### Crystals of three elements and their calculated minimum optical phonon frequency and elastic constant C12

For 8 crystals of three elements the table gives minimum optical phonon frequency and elastic constant C12. The numbers were calculated with PBEsol, run in Quantum ESPRESSO.

```
crystal                min. optical phonon at Γ (cm⁻¹)  C12 (GPa)
Ti2PtW (P4/mmm)                                  134.0        159
HfRuTe (half-Heusler)                            161.1        113
ZnGeP2 (I-42d)                                    92.9         60
Al3As2N (I-4m2)                                   78.7         56
CaNi2As2 (I4/mmm)                                 40.3         38
Zn5Te4Se (I-4)                                    62.7         35
Cu2HgCl4 (I-42m)                                  30.0         20
Cs4TiSe4 (P-43m)                                  23.4          7
```

Looking at minimum optical phonon frequency, the range runs from 23.4 cm⁻¹ for Cs4TiSe4 up to 161.1 cm⁻¹ for HfRuTe. A higher minimum optical phonon frequency usually comes with a higher elastic constant C12 here, with some exceptions. The trend fails for HfRuTe and Ti2PtW. HfRuTe leads in minimum optical phonon frequency, 161.1 cm⁻¹ to 134.0 cm⁻¹, and yet its elastic constant C12 of 113 GPa is lower than the 159 GPa of Ti2PtW.